For 14 point defects in crystals that contain niobium, defect formation energy and maximum shift of a host atom were computed. The method was PET-OMat-S, and the program was UPET 0.3.1. The table shows the results.

```
crystal	crystal structure	defect	defect formation energy (eV)	max. shift of a host atom (Å)
TiNb3N4	P-6m2	N vacancy (next to 3 Nb and 3 Ti), cell of 31 atoms	3.801	0.05
Ti2NbCN2	P3m1	Ti vacancy (next to 6 N), cell of 23 atoms	3.457	0.08
TaNbVN3	Amm2	V vacancy, cell of 29 atoms	3.252	0.15
Nb2CS	P6_3/mmc	He interstitial, cell of 33 atoms	2.347	0.13
TiNbC	P3m1	C vacancy, cell of 26 atoms	2.311	0.11
NbMoB4	Pmmm	Nb vacancy, cell of 23 atoms	1.585	0.07
HfTaNbC3	Imm2	Nb-on-Hf antisite, cell of 30 atoms	1.087	0.03
YNbBe2Si2	P-3m1	Be-on-Si antisite, cell of 24 atoms	1.036	0.07
Ta2Nb2AsP3	Cm	As-on-P antisite (site 2 of 3), cell of 24 atoms	0.840	0.05
Nb2N	P-31m	N vacancy (site 2 of 2), cell of 26 atoms	0.716	0.05
YNbMo4	F-43m	Y-on-Nb antisite, cell of 24 atoms	0.330	0.06
LiNbO3	R-3	H interstitial, cell of 41 atoms	0.097	0.38
Ta3NbSi4C8	I-4m2	Si-on-Ta antisite (site 2 of 2), cell of 32 atoms	-0.729	0.15
Nb3Pt	Pm-3n	Pt-on-Nb antisite, cell of 32 atoms	-0.770	0.04
```

The maximum shift of a host atom is largest for the H interstitial in LiNbO3 (0.38 Å) and smallest for the Nb-on-Hf antisite in HfTaNbC3 (0.03 Å). No clear link between the defect formation energy and the maximum shift of a host atom appears here.

We consider neutral defects only. The reference for exchanged atoms is the pure elements.